Calculated values of basal-plane product of resistivity and mean free path, mean nearest-neighbour distance, density and basal-plane Drude plasma energy for elemental crystals

The table below lists the basal-plane product of resistivity and mean free path, mean nearest-neighbour distance, density and basal-plane Drude plasma energy of 7 elemental crystals, as they were calculated with LDA in SIESTA.

| crystal | structure | basal-plane product of resistivity and mean free path (×10⁻¹⁶ Ω m²) | mean nearest-neighbour distance (Å) | density (g/cm³) | basal-plane Drude plasma energy (eV) |
|---|---|---|---|---|---|
| Bi | hcp | 7.252 | 3.437 | 11.432 | 9.537 |
| Tl | hcp | 12.195 | 3.343 | 12.182 | 7.454 |
| In | I4/mmm | 6.482 | 3.252 | 7.587 | 11.215 |
| Ti | hcp | 11.875 | 2.814 | 4.901 | 4.073 |
| Ag | hcp | 7.694 | 2.814 | 11.207 | 9.359 |
| Al | I4_1/amd | 5.098 | 2.698 | 2.426 | 12.124 |
| Si | I4_1/amd | 6.135 | 2.468 | 3.127 | 10.542 |

Where the density was higher, the mean nearest-neighbour distance was mostly larger too. One exception was Tl: its density was higher than that of Bi (12.182 g/cm³ against 11.432 g/cm³), yet its mean nearest-neighbour distance, 3.343 Å, was smaller than the 3.437 Å of Bi. The highest density in the table was that of Tl, 12.182 g/cm³, and the lowest was that of Al, 2.426 g/cm³.